The table below lists maximum atomic spin moment, band gap, mean nearest-neighbour distance and electron affinity for 6 sheets that contain iodine. All values are calculated, using rev-vdW-DF2 in VASP.

\begin{tabular}{lrrrrr}
\hline
crystal & form & max. spin moment of an atom (μB) & band gap (eV) & mean nearest-neighbour distance (Å) & electron affinity (eV) \\
\hline
NiI2 & single layer & 1.211 & 0.161 & 2.72 & 5.121 \\
NiPbI4 & 2 layers & 1.246 & 0.502 & 2.86 & 5.325 \\
Na2ReI6 & 2 layers & 2.299 & 0.669 & 2.84 & 5.347 \\
MnI2 & 2 layers & 4.340 & 0.882 & 2.89 & 4.622 \\
TiMnI6 & 2 layers & 4.203 & 0.315 & 2.77 & 5.351 \\
LiAgReI6 & single layer & 2.224 & 0.365 & 2.79 & 5.435 \\
\hline
\end{tabular}

Mean nearest-neighbour distance and band gap tend to go together. Where the mean nearest-neighbour distance is larger, the band gap is usually larger too. NiPbI4 and Na2ReI6 go against this. NiPbI4 has the larger mean nearest-neighbour distance of the two (2.86 Å against 2.84 Å), but its band gap is smaller: 0.502 eV against 0.669 eV. MnI2 has the largest band gap, at 0.882 eV. NiI2 has the smallest, at 0.161 eV.